The table below lists the substitution energy and gap between filled and empty levels of 10 germanium-doped crystals that contain silicon, calculated with PBEsol in Quantum ESPRESSO.

```json
[
  {"crystal": "ZrHfSi2O8", "crystal structure": "I-4m2", "defect": "Ge-doped, cell of 36 atoms", "substitution energy (eV)": 3.84, "gap between filled and empty levels (eV)": 4.8},
  {"crystal": "Y2Si2O7", "crystal structure": "C2/m", "defect": "Ge-doped, cell of 33 atoms", "substitution energy (eV)": 3.62, "gap between filled and empty levels (eV)": 4.7},
  {"crystal": "Si3SnO8", "crystal structure": "C2", "defect": "Ge-doped, cell of 24 atoms", "substitution energy (eV)": 3.73, "gap between filled and empty levels (eV)": 3.5},
  {"crystal": "Mg2SiSnN4", "crystal structure": "C2", "defect": "Ge-doped, cell of 32 atoms", "substitution energy (eV)": 2.32, "gap between filled and empty levels (eV)": 2.1},
  {"crystal": "SiC", "crystal structure": "P6_3mc", "defect": "Ge-doped, cell of 32 atoms", "substitution energy (eV)": 1.34, "gap between filled and empty levels (eV)": 2.1},
  {"crystal": "Hg6Si2O7", "crystal structure": "C2/m", "defect": "Ge-doped, cell of 30 atoms", "substitution energy (eV)": 3.54, "gap between filled and empty levels (eV)": 1.4},
  {"crystal": "CoSi", "crystal structure": "P2_13", "defect": "Ge-doped, cell of 32 atoms", "substitution energy (eV)": 1.03, "gap between filled and empty levels (eV)": 0.0},
  {"crystal": "Cu2HgSiSe4", "crystal structure": "I-4", "defect": "Ge-doped, cell of 32 atoms", "substitution energy (eV)": 0.34, "gap between filled and empty levels (eV)": 0.0},
  {"crystal": "SiB3", "crystal structure": "Imma", "defect": "Ge-doped, cell of 32 atoms", "substitution energy (eV)": 3.02, "gap between filled and empty levels (eV)": 0.0},
  {"crystal": "ZrBeSi", "crystal structure": "P6_3/mmc", "defect": "Ge-doped, cell of 24 atoms", "substitution energy (eV)": 0.23, "gap between filled and empty levels (eV)": 0.0}
]
```

The mean gap between filled and empty levels was 3.6 eV among the 4 crystals that contain oxygen and 0.7 eV among the rest. A higher substitution energy mostly went together with a larger gap between filled and empty levels. The trend did not hold for Ge-doped SiB3 compared with Ge-doped SiC. Although Ge-doped SiB3 had the higher substitution energy (3.02 eV versus 1.34 eV), its gap between filled and empty levels (0.0 eV) was smaller than that of Ge-doped SiC (2.1 eV).

The defects were treated as neutral. Energies were referenced to exchange of atoms with the pure elements.